Crystals that contain selenium: formation energy, density and volume per atom

The following values of formation energy, density and volume per atom were calculated for 15 crystals that contain selenium with PBE, using Quantum ESPRESSO. The column of mean atomic mass follows from composition alone.

```
crystal               formation energy (eV/atom)  mean atomic mass (u)  density (g/cm³)  volume per atom (Å³)
Cd5Hg3Te6SeS (P1)                          -0.35                127.53            6.161                34.374
Cd2HgTe2Se (I-4m2)                         -0.39                126.60            6.122                34.339
Cd8Te6SeS (Pmm2)                           -0.48                110.99            5.404                34.110
RbBiSe2 (R-3m)                             -0.79                113.10            5.673                33.102
SnPbTeSe (P4/mmm)                          -0.39                133.12            6.966                31.733
Cd5HgTe2SeS3 (Pm)                          -0.47                 99.42            5.499                30.021
ScGeSbTe2Se2 (I-4m2)                       -0.51                 93.21            5.426                28.524
Ba2ZrTiSe6 (Pmm2)                          -1.51                 88.76            5.271                27.961
Cd4SeS3 (P3m1)                             -0.63                 78.10            4.794                27.051
Cd5SeS4 (R3m)                              -0.63                 76.93            4.757                26.855
La4SeS3 (Pm-3m)                            -2.11                 91.35            5.783                26.228
YMnSe3 (P6_3/mmc)                          -1.08                 76.15            4.903                25.793
InCuSe2 (P3m1)                             -0.38                 84.08            5.505                25.360
Be4TeSe7 (F-43m)                           -0.29                 59.70            4.047                24.495
RhSe2 (Pa-3)                               -0.40                 86.95            7.700                18.751
```

Where the mean atomic mass is higher, the density is usually higher as well. Cd8Te6SeS and RhSe2 run against this tendency: Cd8Te6SeS has the higher mean atomic mass (110.99 u against 86.95 u), yet its density is lower (5.404 g/cm³ against 7.700 g/cm³). Although the atoms of Cd8Te6SeS are heavier on average than those of RhSe2, Cd8Te6SeS has the lower density. Its atoms take up more room, 34.110 Å³ against 18.751 Å³, and this accounts for the difference. Of the crystals listed, RhSe2 has the highest density (7.700 g/cm³) and Be4TeSe7 the lowest density (4.047 g/cm³).